Listed below are 19 crystals that contain iron with their net spin moments per atom, calculated in FLEUR at the PBEsol level. The geometries had been relaxed with r2SCAN before the present calculations. The mean atomic mass requires no calculation. It is fixed by the formula.

```
crystal            structure  mean atomic mass (u)  net moment per atom (μB)
Li3Fe3NiO8              R-3m                  25.0                      0.82
MgFeO2                P4/mmm                  28.0                      1.00
Ti2FeNiO6                 R3                  30.6                      0.60
VFeO3                    R3c                  31.0                      0.93
MgFe4NiO8                R3m                  31.0                      1.37
FeF2                  rutile                  31.3                      0.00
Li3Fe3PtO8              R-3m                  34.1                      0.95
K3NaFeCl6               R-3m                  37.2                      0.36
Sr2ZrFeO6              Fm-3m                  41.8                      0.20
La2AlFeO6              Fm-3m                  45.7                      0.50
BaFeO3      cubic perovskite                  48.2                      0.71
LaFeO3      cubic perovskite                  48.6                      0.62
MnFeCo2Ni4              Pmm2                  57.9                      1.41
BiFeO3                   R3c                  62.6                      0.91
Fe2Ni9Pt                Cmmm                  69.6                      0.96
Fe6NiPt                P-6m2                  73.6                      2.13
TaFePb2O6             P4/mmm                  74.7                      0.40
Fe2NiCu4Pt              Amm2                  77.5                      0.86
Fe2RuSn                F-43m                  82.9                      1.31
```

Ordering the crystals by net spin moment per atom gives no recognisable order in the mean atomic mass.